## Distance to the site's neighbours, change in volume per atom and density of states near the Fermi level for a set of point defects in crystals that contain tin

I calculated distance to the site's neighbours, change in volume per atom and density of states near the Fermi level for 12 point defects in crystals that contain tin with LDA, using CP2K 2026.2. The results are collected in the table below.

| crystal | crystal structure | defect | mean distance to neighbours (Å) | change in volume (%) | DOS within 0.4 eV of the Fermi level (states/eV per atom) |
|---|---|---|---|---|---|
| SiSn | P3m1 | 16.7% Mg | 2.8226 | 3.4 | 0.20 |
| TiSnSe4 | P-3m1 | 6.25% Bi | 3.0274 | 1.6 | 0.35 |
| GeSn | P3m1 | Sb-doped, cell of 24 atoms | 2.7863 | 1.0 | 0.15 |
| SiGeSn2 | R3m | 14.3% In | 2.6588 | 0.9 | 0.14 |
| Si3Ge3Sn2C2 | R3m | Sb-doped, cell of 30 atoms | 2.1970 | 0.6 | 0.19 |
| Si4Ge5Sn | R3m | Al-doped, cell of 40 atoms | 2.4139 | 0.4 | 0.09 |
| SnO | P4/nmm | 25% N, +1.2% biaxial strain in the (001) plane | 2.1677 | −0.1 | 0.22 |
| SiGeSn | P-3m1 | 12.5% P | 2.4416 | −0.2 | 0.14 |
| CdSn2As2 | R-3m | 25% Mg | 2.8325 | −0.2 | 0.27 |
| NiSnSb2 | R3m | In-doped, cell of 28 atoms | 2.9774 | −0.5 | 0.46 |
| Ge4SnC | P3m1 | In-doped, cell of 24 atoms | 2.5417 | −0.5 | 0.16 |
| Ge2Sn3 | Cm | 8.33% Si | 2.9304 | −0.5 | 0.42 |

I find the highest density of states near the Fermi level for In-doped NiSnSb2 (0.46 states/eV per atom) and the lowest for Al-doped Si4Ge5Sn (0.09 states/eV per atom). Crystals with a higher density of states near the Fermi level mostly have a larger distance to the site's neighbours as well. SnO with 25% N and SiGeSn2 with 14.3% In are an exception. SnO with 25% N has the higher density of states near the Fermi level (0.22 states/eV per atom against 0.14 states/eV per atom). Yet its distance to the site's neighbours is smaller, at 2.1677 Å against 2.6588 Å. The mean density of states near the Fermi level is 0.15 states/eV per atom for the 5 crystals that contain silicon and 0.29 states/eV per atom for those that do not.